# Calculated layer spacing and band gap of sheets that contain platinum

The table below collects the layer spacing and band gap of 16 sheets that contain platinum, all of which were calculated with rev-vdW-DF2 in VASP.

| crystal | form | layer spacing (Å) | band gap (eV) |
|---|---|---|---|
| PtO2 | 4 layers | 4.118 | 1.325 |
| PtAsF | 5 layers | 4.897 | 0.000 |
| PtS2 | 2 layers | 4.993 | 0.851 |
| PtSe2 | 4 layers | 5.075 | 0.000 |
| PtTeSe | 4 layers | 5.094 | 0.000 |
| PtSeS | 4 layers | 5.144 | 0.181 |
| Pt4Se7S | 2 layers | 5.157 | 0.303 |
| PdPt3S8 | 2 layers | 5.493 | 0.654 |
| Pt2SnS6 | 2 layers | 5.565 | 1.237 |
| PtSnS4 | 3 layers | 5.566 | 0.858 |
| ZrPtSe2S2 | 2 layers | 5.922 | 0.420 |
| NiPtS2 | 2 layers | 6.131 | 0.000 |
| HfPtTeSe3 | 2 layers | 6.173 | 0.000 |
| ZnPtO2 | 2 layers | 6.218 | 0.702 |
| PdPtTeS | 4 layers | 6.316 | 0.000 |
| PtSnP2Se6 | 2 layers | 6.819 | 0.802 |

In this table, the band gap and the layer spacing do not appear to be related in any clear way. Within this set, PtSnP2Se6 has the largest layer spacing, at 6.819 Å, whereas PtO2 has the smallest layer spacing, at 4.118 Å.